The table below gives calculated distance to the site's neighbours and change in volume per atom for 8 point defects in crystals that contain aluminium, obtained with MACE-MPA-0 as implemented in MACE.

| crystal | crystal structure | defect | mean distance to neighbours (Å) | change in volume (%) |
|---|---|---|---|---|
| Al3In | I4/mmm | Ge-doped, cell of 36 atoms | 2.9028 | -1.3 |
| AlGa2PN2 | Cm | 16.7% Zn | 2.1640 | 0.4 |
| AlGaO3 | R3 | N-doped, cell of 40 atoms | 1.9375 | 0.4 |
| Ti4Al11Ni | P4mm | 9.09% Si | 2.7625 | -1.3 |
| AlN | wurtzite | 25% O | 1.9887 | 2.9 |
| GaAlAs2 | R3m | Be-doped, cell of 32 atoms | 2.3248 | -0.9 |
| Al3Ga3AsP5 | P3m1 | 5% Si | 2.3873 | 0.6 |
| Al7Ni6Ru | P4/mmm | 16.7% Fe | 2.6508 | -0.4 |

Crystals with a larger change in volume per atom generally have a smaller distance to the site's neighbours, although the pattern is not without exceptions. One counter-example is Al3Ga3AsP5 with 5% Si, whose change in volume per atom of 0.6 % is larger than the 0.4 % of AlGa2PN2 with 16.7% Zn. Even so, its distance to the site's neighbours is larger, at 2.3873 Å compared with 2.1640 Å. Of the crystals listed, N-doped AlGaO3 has the smallest distance to the site's neighbours (1.9375 Å) and Ge-doped Al3In the largest (2.9028 Å).